### Electron affinity and band gap of sheets that contain hydrogen

Here are calculated electron affinity and band gap for 7 sheets that contain hydrogen. The calculations were done with r2SCAN+D3(BJ) in GPAW.

```
crystal,form,electron affinity (eV),band gap (eV)
SiH,single layer,2.82,2.447
SnH4N2F2,2 layers,2.11,4.091
CdH2O2,4 layers,2.09,2.414
ZnCdH4O4,single layer,1.46,2.869
MgCdH4O4,single layer,1.19,3.241
AlHO2,5 layers,0.71,5.279
CaH2O2,2 layers,0.66,4.512
```

The largest electron affinity in the table belongs to SiH (2.82 eV), the smallest to CaH2O2 (0.66 eV). Sorting by electron affinity puts the crystals roughly, but not exactly, in order of falling band gap. One exception is SnH4N2F2: its electron affinity is larger than that of ZnCdH4O4 (2.11 eV against 1.46 eV), yet its band gap is larger (4.091 eV against 2.869 eV). The electron affinity hardly separates SnH4N2F2 (2.11 eV) from CdH2O2 (2.09 eV). The band gap does: 4.091 eV against 2.414 eV.